## Computed density and mean nearest-neighbour distance of crystals with the rock-salt structure

Computed values of the density and mean nearest-neighbour distance are given for 13 crystals with the rock-salt structure. We used MACE-MPA-0+D3(BJ) within MACE. Unlike the other columns, the mean atomic mass comes from the formula.

| crystal | mean atomic mass (u) | density (g/cm³) | mean nearest-neighbour distance (Å) |
|---|---|---|---|
| MgO | 20 | 3.59 | 2.11 |
| ZnO | 41 | 6.79 | 2.15 |
| MgS | 28 | 2.75 | 2.57 |
| KF | 29 | 2.52 | 2.68 |
| LiBr | 43 | 3.66 | 2.70 |
| MgSe | 52 | 4.31 | 2.71 |
| AgCl | 72 | 5.64 | 2.76 |
| CaS | 36 | 2.66 | 2.82 |
| AgBr | 94 | 6.57 | 2.87 |
| MgTe | 76 | 4.97 | 2.94 |
| CaTe | 84 | 4.48 | 3.15 |
| BaS | 85 | 4.29 | 3.20 |
| CsBr | 106 | 3.76 | 3.61 |

A higher mean atomic mass usually goes with a larger mean nearest-neighbour distance in this set. Compare ZnO with KF. The mean atomic mass is higher for ZnO (41 u against 29 u). The mean nearest-neighbour distance is smaller for ZnO (2.15 Å against 2.68 Å). The trend likewise fails for LiBr and CaS. With 43 u against 36 u, LiBr has the higher mean atomic mass. The mean nearest-neighbour distance of LiBr (2.70 Å) is still smaller than that of CaS (2.82 Å). The mean nearest-neighbour distance increases monotonically in MgO 2.11 Å, MgS 2.57 Å, MgSe 2.71 Å, MgTe 2.94 Å, where one element goes down its group.